# Crystals of space group P3m1 that contain chlorine: band gaps

The rows hold 6 crystals of space group P3m1 that contain chlorine. Their band gaps are calculated values, obtained with r2SCAN in GPAW 26.7.0. The structures were relaxed beforehand with PBE. The mean atomic mass was not computed. It is read off the chemical formula.

<table>
<tr><th>crystal</th><th>band gap (eV)</th><th>mean atomic mass (u)</th></tr>
<tr><td>NaCuCl2</td><td>1.298</td><td>39.36</td></tr>
<tr><td>NaAgCl2</td><td>2.535</td><td>50.44</td></tr>
<tr><td>NaAuCl2</td><td>0.603</td><td>72.72</td></tr>
<tr><td>CuAgCl2</td><td>0.583</td><td>60.58</td></tr>
<tr><td>LiCuCl2</td><td>1.787</td><td>35.35</td></tr>
<tr><td>Cd2AsCl</td><td>0.000</td><td>83.80</td></tr>
</table>

Crystals with a higher mean atomic mass tend to have a smaller band gap. NaAgCl2 breaks the tendency. With 50.44 u, its mean atomic mass is higher than the 39.36 u of NaCuCl2. Its band gap of 2.535 eV is larger than the 1.298 eV of NaCuCl2. Going down a group gives NaCuCl2 1.298 eV, NaAgCl2 2.535 eV, NaAuCl2 0.603 eV. The band gap does not keep to one direction. The largest band gap belongs to NaAgCl2 (2.535 eV), and the smallest band gap to Cd2AsCl (0.000 eV).